The table holds calculated mean nearest-neighbour distance and density for 11 crystals of space group Amm2 that contain oxygen. The method was rigid-ion Morse, and the program was LAMMPS. The mean atomic mass is not a calculated result. It follows from the formula.

| crystal | mean nearest-neighbour distance (Å) | density (g/cm³) | mean atomic mass (u) |
|---|---|---|---|
| MgZnGe4O10 | 1.82 | 5.24 | 33.8 |
| MgSiSnO5 | 1.85 | 4.59 | 31.4 |
| MgTiGeO5 | 1.86 | 4.17 | 28.1 |
| ZrSiGe2O8 | 1.87 | 5.40 | 32.7 |
| Li8GeSnO8 | 1.89 | 3.38 | 20.8 |
| Mg3Zn5O8 | 1.95 | 4.45 | 33.0 |
| MgCo3O4 | 1.96 | 4.39 | 33.1 |
| MgZnSn4O10 | 1.99 | 5.81 | 45.3 |
| MgZr4ZnO10 | 2.03 | 4.63 | 38.4 |
| Zr3GeO8 | 2.04 | 6.07 | 39.5 |
| BaSr3Zr2O8 | 2.21 | 5.22 | 50.8 |

Sort the crystals by mean atomic mass. The mean nearest-neighbour distance then mostly grows as well. So a higher mean atomic mass tends to mean a larger mean nearest-neighbour distance. Compare MgZnGe4O10 and Li8GeSnO8. The mean atomic mass is higher for MgZnGe4O10, 33.8 u against 20.8 u. Still, the mean nearest-neighbour distance of MgZnGe4O10 is smaller, 1.82 Å against 1.89 Å. Of all the crystals, BaSr3Zr2O8 has the largest mean nearest-neighbour distance. It is 2.21 Å. At the other end stands MgZnGe4O10, with 1.82 Å.